Calculated band gaps of crystals of four elements

The band gaps in this table belong to 9 crystals of four elements and result from calculations with r2SCAN0 in the unnamed code. All calculations use geometries relaxed beforehand with PBEsol. Note the difference in origin: the calculations give the other values, while the formula gives the mean atomic mass.

<table>
<tr><th>crystal</th><th>mean atomic mass (u)</th><th>band gap (eV)</th></tr>
<tr><td>Ba2ZrTiO6 (Amm2)</td><td>51.0</td><td>5.395</td></tr>
<tr><td>CsLiMoSe4 (F-43m)</td><td>78.8</td><td>2.551</td></tr>
<tr><td>Li6AsPO8 (Pm)</td><td>17.2</td><td>7.747</td></tr>
<tr><td>Ba2YNbO6 (Fm-3m)</td><td>55.2</td><td>5.629</td></tr>
<tr><td>Sr6CSN2 (P4/mmm)</td><td>59.8</td><td>1.406</td></tr>
<tr><td>Ba2ZrTiO6 (P4/mmm)</td><td>51.0</td><td>4.881</td></tr>
<tr><td>Al2Ga4Sb3P3 (Pm)</td><td>65.9</td><td>1.183</td></tr>
<tr><td>HfSi3Ge2N8 (Pm)</td><td>37.1</td><td>5.043</td></tr>
<tr><td>ZrTiGe2O6 (I4mm)</td><td>38.0</td><td>3.360</td></tr>
</table>

Sort the table by band gap, and the mean atomic mass mostly decreases along it. Ba2YNbO6 and ZrTiGe2O6 go against the tendency. The band gap of Ba2YNbO6 is larger (5.629 eV, compared with 3.360 eV), and still its mean atomic mass is higher: 55.2 u compared with 38.0 u. The 5 crystals that contain oxygen have a mean band gap of 5.402 eV. The others average 2.546 eV. The band gap is largest for Li6AsPO8, at 7.747 eV, and smallest for Al2Ga4Sb3P3, at 1.183 eV.